**Volume per atom and density of crystals that contain barium**

Using PBEsol as implemented in VASP, the volume per atom and density of 7 crystals that contain barium were calculated. The results are shown below. The mean atomic mass is taken from the formula of each crystal, not from the calculations.

| crystal | structure | mean atomic mass (u) | volume per atom (Å³) | density (g/cm³) |
|---|---|---|---|---|
| BaEuV2O6 | P4/mmm | 48.7 | 11.464 | 7.06 |
| BaTiO3 | cubic perovskite | 46.6 | 12.533 | 6.18 |
| Ba2TaAsO6 | Pmm2 | 62.7 | 14.074 | 7.39 |
| BaTlSiH | P3m1 | 92.7 | 23.150 | 6.65 |
| BaIn2CoAg | I4mm | 106.8 | 23.584 | 7.52 |
| Ba3SbN | Pm-3m | 109.6 | 32.921 | 5.53 |
| Ba4Sb3 | I-43d | 130.7 | 39.322 | 5.52 |

At 39.322 Å³, the volume per atom of Ba4Sb3 is the largest listed here. The smallest value, 11.464 Å³, is that of BaEuV2O6. Crystals with a larger volume per atom mostly also have a higher mean atomic mass. For BaTiO3 (volume per atom 12.533 Å³, mean atomic mass 46.6 u) and BaEuV2O6 (volume per atom 11.464 Å³, mean atomic mass 48.7 u), the tendency fails: the larger volume per atom belongs to BaTiO3, yet its mean atomic mass is lower. Among the 3 crystals that contain oxygen, the volume per atom averages 12.690 Å³, while the others average 29.744 Å³.

Calculations of this kind do not show whether all of these crystals can be made, and some of them exist only on paper.